**Effective electron masses of crystals of two elements**

This table holds calculated values of the effective electron masses for 6 crystals of two elements. The calculations were done in SIESTA at the LDA level. All structures had first been relaxed with r2SCAN, and the calculations were then done on those structures. The mean atomic mass follows from the formula and does not depend on the calculations.

| crystal | structure | mean atomic mass (u) | electron mass (mₑ) |
|---|---|---|---|
| SnO2 | Pbca | 50.24 | 0.2 |
| Cu2O | Pn-3m | 47.70 | 0.9 |
| B2O3 | P3_121 | 13.92 | 1.6 |
| SiC | R3m | 20.05 | 0.4 |
| Si3Ge11 | Cm | 63.08 | 0.1 |
| GeO2 | Pbca | 34.88 | 0.2 |

B2O3 has the largest effective electron mass of the table, 1.6 mₑ. At the other end is Si3Ge11, with 0.1 mₑ. Crystals with a higher mean atomic mass mostly have a smaller effective electron mass, although this is a tendency rather than a strict rule. Not every pair follows this. Although Cu2O has a higher mean atomic mass than SiC (47.70 u against 20.05 u), its effective electron mass is larger (0.9 mₑ against 0.4 mₑ).